# Computed net spin moment per atom and density of states near the Fermi level for crystals that contain nickel

What follows is a table of 16 crystals that contain nickel with their net spin moment per atom and density of states near the Fermi level, each value calculated with LDA in VASP. The crystal structures themselves had been relaxed beforehand with PBEsol.

| crystal | structure | net moment per atom (μB) | DOS within 0.2 eV of the Fermi level (states/eV per atom) |
|---|---|---|---|
| Ni6PtRu | Pmm2 | 0.387 | 1.89 |
| Ni2Cu | I4/mmm | 0.255 | 1.86 |
| NiPd3 | C2/c | 0.442 | 1.76 |
| Ni7Pt | C2/m | 0.574 | 1.68 |
| FeNiAu2 | P4/mmm | 0.877 | 1.49 |
| Hf2CoNiSi2 | R3m | 0.000 | 1.37 |
| Co3Ni3Pd4 | Cm | 0.871 | 1.24 |
| FeNi2Pt | Pmmm | 1.039 | 1.20 |
| Fe2Ni2N | P4/mmm | 1.076 | 1.18 |
| Fe2CoNi | Pmm2 | 1.810 | 1.10 |
| AlNi3 | Cu3Au type | 0.147 | 1.04 |
| Co3NiSiSn | P3m1 | 0.000 | 1.00 |
| FeCoNiPd | P2/m | 1.335 | 0.99 |
| FeCoNiPt | P2/m | 1.320 | 0.98 |
| Sr2NiMoSe6 | Fm-3m | 0.080 | 0.89 |
| Cr2NiS4 | C2/m | 0.596 | 0.63 |

As far as this table goes, the density of states near the Fermi level shows no clear dependence on the net spin moment per atom. The highest density of states near the Fermi level belongs to Ni6PtRu and the lowest density of states near the Fermi level belongs to Cr2NiS4, with values of 1.89 states/eV per atom and 0.63 states/eV per atom.

These calculations do not settle whether each of these crystals can be made, and some of them exist only on paper.